Computed degree of spin polarisation near the Fermi level and maximum atomic spin moment for a set of crystals that contain nickel

For 8 crystals that contain nickel, the degree of spin polarisation near the Fermi level and maximum atomic spin moment were calculated with PBEsol. The program used was GPAW. The table below shows the results. Only the mean atomic mass does not come from the calculations. It is computed from the formula.

| crystal | degree of spin polarisation (%) | mean atomic mass (u) | max. spin moment of an atom (μB) |
|---|---|---|---|
| Co2NiRu3 (Cmmm) | 3.8 | 80 | 0.84 |
| CoNiCu (I4mm) | 63.5 | 60 | 1.66 |
| Fe5Ni2 (C2/m) | 11.1 | 57 | 2.34 |
| InNi2Au2 (P3m1) | 47.4 | 125 | 0.65 |
| FeNiO2 (P4/mmm) | 58.0 | 37 | 3.67 |
| CoNiMo2Si2 (R-3m) | 18.9 | 61 | 1.00 |
| Ni7Ru (Im-3m) | 25.5 | 64 | 0.81 |
| CoNi2Ir3Si3 (I-4m2) | 26.7 | 93 | 0.79 |

Knowing the mean atomic mass of a crystal in this table does not tell us much about its degree of spin polarisation near the Fermi level. Compare CoNiCu and CoNiMo2Si2. Their mean atomic masses are close, 60 u against 61 u. Their degrees of spin polarisation near the Fermi level are not: 63.5 % against 18.9 %.